**A table of maximum atomic spin moments for crystals of space group R-3m**

Calculations with PBEsol in GPAW provide the maximum atomic spin moments of the 8 crystals of space group R-3m gathered in the table below. Before these calculations were made, the structures had been relaxed with a different method, rev-vdW-DF2. Of the quantities in the table, only the mean atomic mass is not a calculated result, being given by the formula of each crystal.

```
crystal   max. spin moment of an atom (μB)  mean atomic mass (u)
NiI2                                 1.248                 104.2
CoCl2                                2.440                  43.3
NiCl2                                1.456                  43.2
FeCl2                                3.422                  42.2
MnCl2                                4.301                  41.9
Co3Ag2F8                             2.605                  41.9
Na2Co3F8                             2.614                  28.8
Li2Co3F8                             2.615                  26.4
```

A tendency can be seen between the two properties, in that a larger maximum atomic spin moment usually comes with a lower mean atomic mass. A departure from this tendency is seen for FeCl2 and Na2Co3F8. Of the two, FeCl2 has the larger maximum atomic spin moment, 3.422 μB compared with 2.614 μB, whereas its mean atomic mass, 42.2 u, is higher than the 28.8 u of Na2Co3F8. MnCl2 and Li2Co3F8 form another such case. The maximum atomic spin moment of MnCl2 (4.301 μB) is larger than that of Li2Co3F8 (2.615 μB), and still the mean atomic mass of MnCl2 is higher, at 41.9 u compared with 26.4 u. The maximum atomic spin moments range from 1.248 μB for NiI2 up to 4.301 μB for MnCl2.